Listed here are 13 crystals that contain selenium with their band gaps. The values come from calculations with HSE06, run in VASP 6.6.1. Structural relaxation preceded these calculations and was done with PBE+D3(BJ). Being fixed by the formula, the mean atomic mass is listed for reference and was not calculated.

```
crystal      structure  band gap (eV)  mean atomic mass (u)
NbSeS              P-1          0.000                  68.0
ZrSn2Se2S4        P3m1          1.214                  68.3
ZnBeTeSe          Pmm2          2.251                  70.2
ZnSe            P6_222          1.762                  72.2
GeSn3Se6S2       P-3m1          0.669                  80.6
Nb4Te3Se2S3         Pm          0.000                  84.0
HfTa2SeS5         P3m1          0.000                  86.6
W2Mo2Se5S3          Pm          1.260                  87.6
TiPt2Se6         P-3m1          0.000                 101.3
VPt2Se6           C2/m          0.000                 101.7
InSbTeSe2          R3m          0.569                 104.4
BiSbSe2Br2      P2_1/m          1.848                 108.1
Bi4Te4SeS         C2/m          0.435                 145.7
```

Similar mean atomic mass does not imply similar band gap: NbSeS (68.0 u, 0.000 eV) and ZrSn2Se2S4 (68.3 u, 1.214 eV) show this. No clear relation between mean atomic mass and band gap appears in this table.